# Point defects in crystals that contain zinc: calculated distance to the site's neighbours and gap between filled and empty levels

The table lists the distance to the site's neighbours and gap between filled and empty levels of 8 point defects in crystals that contain zinc, calculated with HSE06 in the unnamed plane-wave code.

```
crystal       crystal structure                      defect  mean distance to neighbours (Å)  gap between filled and empty levels (eV)
ZnAl2O4                  spinel                      25% Se                           2.1441                                       3.3
ZnS                    wurtzite                    12.5% Te                           2.5633                                       2.6
ZnAg2SnS4                 I-42m  Pb-doped, cell of 32 atoms                           2.5086                                       1.0
Cu2ZnSnSe4                I-42m                    12.5% Ge                           2.5144                                       0.0
ZnGeO3                      R3c  Ga-doped, cell of 40 atoms                           1.9427                                       0.0
Mg2Zn2Hg3Te7                 Cm                    7.14% Sb                           2.7299                                       0.0
Zn3P2                  P4_2/nmc  Ag-doped, cell of 40 atoms                           2.5027                                       0.0
Zn4BeTe2Se3                Imm2  Ga-doped, cell of 30 atoms                           2.6580                                       0.0
```

Sorting by the distance to the site's neighbours gives no clear order in the gap between filled and empty levels. Mg2Zn2Hg3Te7 with 7.14% Sb has the largest distance to the site's neighbours in the set, 2.7299 Å, while Ga-doped ZnGeO3 has the smallest distance to the site's neighbours, 1.9427 Å.